**Minimum direct gap and ionisation energy across a set of films that contain indium**

In this section we turn to 9 films that contain indium, whose minimum direct gap and ionisation energy were calculated with PBEsol using GPAW 26.7.0 and are set out in the table below.

```
crystal             crystal structure    film  minimum direct gap (eV)  ionisation energy (eV)
Al2Ga3InSb6(10-10)               P31m  19.7 Å                      0.6                   4.617
InCdAgSe3(010)                     Cm   8.5 Å                      1.1                   5.527
AlIn2SbAs2(11-20)                P3m1   8.7 Å                      1.0                   4.949
AlInP2(11-20)                     R3m   8.0 Å                      1.7                   5.560
InAs(110)                 zinc blende  17.2 Å                      0.4                   4.843
In2SbP(11-20)                     R3m   8.7 Å                      0.9                   4.872
Al2In2BAs5(010)                    Cm   4.0 Å                      1.6                   5.432
GaIn2Sb3(010)                    Imm2  20.3 Å                      0.2                   4.448
Al2In3As2P3(010)                   Cm   8.2 Å                      1.4                   5.292
```

The highest ionisation energy in the table belongs to AlInP2(11-20) and the lowest to GaIn2Sb3(010), the two values being 5.560 eV and 4.448 eV. Comparing the minimum direct gap with the ionisation energy, one finds that the two mostly rise together, a larger minimum direct gap going with a higher ionisation energy in most of the table. A departure from this tendency is seen for Al2Ga3InSb6(10-10) and InAs(110). Of the two, Al2Ga3InSb6(10-10) has the larger minimum direct gap, 0.6 eV compared with 0.4 eV, whereas its ionisation energy, 4.617 eV, is lower than the 4.843 eV of InAs(110). Averaged over the 4 crystals that contain antimony, the ionisation energy comes to 4.721 eV, compared with 5.331 eV for the remainder.